The table holds the refractive index, birefringence, density and static permittivity of 8 crystals that contain oxygen. All values are my own calculations with LDA, run in the unnamed code.

```
crystal           structure  long-wavelength refractive index  birefringence, extraordinary less ordinary index  density (g/cm³)  static relative permittivity
Na3ClO                Pm-3m                             1.723                                            0.0000            2.381                         15.14
GeO2                 P3_121                             1.800                                            0.0352            4.484                          6.48
TiO2                 P3_121                             1.915                                            0.0377            2.312                          7.86
AlGaO3                  R3c                             1.941                                           -0.0292            5.438                         12.17
MgZnIn4O8             F-43m                             2.085                                            0.0000            6.506                         10.06
BaSnO3     cubic perovskite                             2.187                                            0.0000            7.419                         21.00
HfO2               P4_2/nmc                             2.284                                           -0.1036           10.951                         56.31
GaCuO2                 R-3m                             2.446                                           -0.3111            6.518                         10.28
```

Crystals with a higher density mostly have a higher refractive index as well, though not without exceptions. Compare Na3ClO with TiO2: the first has the higher density (2.381 g/cm³ against 2.312 g/cm³) and still the lower refractive index (1.723 against 1.915).